# Computed density of states near the Fermi level and mean nearest-neighbour distance for a set of crystals that contain germanium

The table below gives the density of states near the Fermi level and mean nearest-neighbour distance for 14 crystals that contain germanium. All values were obtained from PBE calculations carried out in VASP.

\begin{tabular}{lrrr}
\hline
crystal & structure & DOS within 0.2 eV of the Fermi level (states/eV per atom) & mean nearest-neighbour distance (Å) \\
\hline
Mn2CoCuGe2 & P-6m2 & 0.72 & 2.45 \\
HfVGe2 & R-3m & 0.68 & 2.58 \\
CuGeP2 & I-42d & 0.51 & 2.29 \\
In6GeS & P-6m2 & 0.42 & 2.76 \\
Zr3GeSn2 & Cm & 0.42 & 2.83 \\
LaGaGe & I-4m2 & 0.39 & 2.74 \\
NiRuSiGe & P4mm & 0.36 & 2.51 \\
HfTiSi2Ge2 & C2 & 0.35 & 2.64 \\
SiGe4Pb3 & P3m1 & 0.34 & 2.64 \\
CoPt3Si2Ge2 & Pm & 0.32 & 2.41 \\
LiLaGeP2 & Pmmm & 0.30 & 2.63 \\
GeSnPb2 & R3m & 0.28 & 2.83 \\
Pd4SiGe3 & I4mm & 0.26 & 2.56 \\
WMoSi2Ge2 & Cmmm & 0.16 & 2.64 \\
\hline
\end{tabular}

The highest density of states near the Fermi level in the table belongs to Mn2CoCuGe2 (0.72 states/eV per atom) and the lowest density of states near the Fermi level to WMoSi2Ge2 (0.16 states/eV per atom). The density of states near the Fermi level does not follow the mean nearest-neighbour distance in any clear way across the table.